For 15 crystals of four elements, the table shows the volumes per atom. These were obtained from LDA calculations in Quantum ESPRESSO 7.5. The mean atomic mass depends only on the formula, not on the calculations.

| crystal | structure | volume per atom (Å³) | mean atomic mass (u) |
|---|---|---|---|
| CdHgTeS | P3m1 | 28.698 | 118.16 |
| Ga3InAs3P | Pm | 22.675 | 72.47 |
| ZrHfNi2Sn2 | P-4m2 | 18.042 | 104.09 |
| ScCoTeSe | P3m1 | 17.970 | 77.61 |
| HfTiNi2Sn2 | P-4m2 | 17.205 | 96.86 |
| HfSiSnC | P3m1 | 17.187 | 84.32 |
| TaNbW2Mo2 | Aem2 | 15.770 | 138.91 |
| TiNbAlC | P-3m1 | 13.708 | 44.94 |
| Sr2HfTiO6 | Fm-3m | 12.431 | 49.76 |
| TaNi3CuW | R3m | 11.986 | 100.74 |
| Ta2NbMoO8 | Cmm2 | 11.180 | 56.56 |
| La2AlRuO6 | P4/mmm | 11.136 | 50.19 |
| TiTa2NbO8 | Cmm2 | 11.025 | 52.56 |
| Ca2TiPtO6 | I4/m | 10.968 | 41.91 |
| MgCdNi4O8 | F-43m | 9.967 | 35.68 |

The table shows a link between the two properties. A higher mean atomic mass mostly comes with a larger volume per atom. Compare TaNbW2Mo2 with Ga3InAs3P. The mean atomic mass is higher for TaNbW2Mo2 (138.91 u) than for Ga3InAs3P (72.47 u). Still, the volume per atom of TaNbW2Mo2 is smaller, at 15.770 Å³ against 22.675 Å³. Likewise, TaNi3CuW has a higher mean atomic mass than ScCoTeSe (100.74 u and 77.61 u). Its volume per atom does not follow. It is smaller, with 11.986 Å³ for TaNi3CuW and 17.970 Å³ for ScCoTeSe. Volumes from LDA are usually slightly too small. So the densities come out slightly too high.